Calculations with r2SCAN in VASP gave the densities of states near the Fermi level listed here for 13 crystals of two elements. Before these calculations, all structures had been relaxed with PBE. No calculation is needed for the mean atomic mass, which follows from the formula.

```
crystal          DOS within 0.2 eV of the Fermi level (states/eV per atom)  mean atomic mass (u)
AgMo (R-3m)                                                          0.746                101.91
FeCo3 (C2/m)                                                         0.689                 58.16
Hf3Ge2 (P4/mbm)                                                      0.609                136.15
Nb2Se5 (I4/mmm)                                                      0.502                 82.95
AuSe2 (Pnnm)                                                         0.469                118.30
TaC (P3m1)                                                           0.412                 96.48
MgAl2 (Cmmm)                                                         0.369                 26.09
Ga3Au (Fm-3m)                                                        0.329                101.53
MgCd (Pmma)                                                          0.320                 68.36
Ta3B2 (P4/mbm)                                                       0.264                112.89
GaPt (P2_13)                                                         0.221                132.40
LiIn (Fd-3m)                                                         0.149                 60.88
Si5Pb3 (R3m)                                                         0.074                 95.25
```

No clear connection between the density of states near the Fermi level and the mean atomic mass appears in these data. At 0.746 states/eV per atom, the density of states near the Fermi level of AgMo is the highest in the table. The lowest is that of Si5Pb3, at 0.074 states/eV per atom.